### Formation energy and volume per atom of crystals that contain palladium

Below are 11 crystals that contain palladium. Their formation energy and volume per atom were calculated with SevenNet-0. The program was SevenNet. The column with the mean atomic mass needs no calculation. The formula determines it.

```
crystal,formation energy (eV/atom),volume per atom (Å³),mean atomic mass (u)
InPd (R-3m),-0.43,18.9,110.62
Fe2CoPdB2 (Cm),-0.20,9.9,49.78
In4Co5NiAgPd (Pmm2),0.15,16.9,85.58
Cs2HgPdI6 (I4/mmm),-0.93,45.3,133.42
MnNi5PdPt (Pmmm),-0.02,12.3,81.24
Pd3Bi2S2 (C2/m),-0.37,21.5,114.48
NdCdPd (P-62m),-0.68,23.5,121.02
Co2Ni2PdPt3 (Pmm2),-0.02,13.4,115.86
LaPd2As2 (I4/mmm),-0.92,20.0,100.32
NiPd3Si8 (Pm-3m),-0.29,15.9,50.22
FePd (CsCl type),-0.01,14.2,81.13
```

Compare the volume per atom with the formation energy. Where the volume per atom is larger, the formation energy tends to be lower. Not every pair follows the trend. For In4Co5NiAgPd, the volume per atom is 16.9 Å³ and the formation energy is 0.15 eV/atom. For Fe2CoPdB2, they are 9.9 Å³ and -0.20 eV/atom. So In4Co5NiAgPd has the larger volume per atom but the higher formation energy. In4Co5NiAgPd has the highest formation energy, with 0.15 eV/atom. Cs2HgPdI6 has the lowest, with -0.93 eV/atom. The mean formation energy is -0.04 eV/atom for the 4 crystals that contain nickel. It is -0.51 eV/atom for the others. Whether all of these crystals can be made is not answered by such calculations. Some of them have only been studied on paper.